Crystals that contain magnesium and their volume per atom and band gap

We calculated the volume per atom and band gap of 13 crystals that contain magnesium with r2SCAN in GPAW. The results are collected in the table below. The mean atomic mass in the table is not a result of the calculations. It follows directly from the chemical formula.

| crystal | volume per atom (Å³) | band gap (eV) | mean atomic mass (u) |
|---|---|---|---|
| MgHg5Se3S3 (P3m1) | 27.4 | 0.0 | 113.4 |
| MgCu2GeSe4 (I-42m) | 22.7 | 0.5 | 67.5 |
| MgPt2 (cubic Laves) | 17.3 | 0.0 | 138.2 |
| Sr2MgN2 (I4/mmm) | 20.2 | 0.0 | 45.5 |
| Mg2GaAgSe4 (Pmn2_1) | 25.7 | 2.1 | 67.8 |
| Mg2ZrPbO6 (Fm-3m) | 13.9 | 1.4 | 44.3 |
| K2MgF4 (I4/mmm) | 14.7 | 7.5 | 25.5 |
| CsNaMgSe2 (P-4m2) | 32.5 | 1.9 | 67.6 |
| MgHgBi (P4/nmm) | 26.4 | 0.0 | 144.6 |
| LaMg3 (Fm-3m) | 26.4 | 0.0 | 53.0 |
| MgAl2 (I4/mmm) | 17.8 | 0.0 | 26.1 |
| MgTiO3 (Cm) | 9.9 | 3.0 | 24.0 |
| LiMg2Ge (Heusler) | 18.7 | 0.0 | 32.0 |

When the crystals are compared by mean atomic mass, those with a higher mean atomic mass mostly also have a larger volume per atom. MgPt2 and LaMg3 do not follow this tendency. MgPt2 has the higher mean atomic mass (138.2 u against 53.0 u), but its volume per atom is smaller (17.3 Å³ against 26.4 Å³).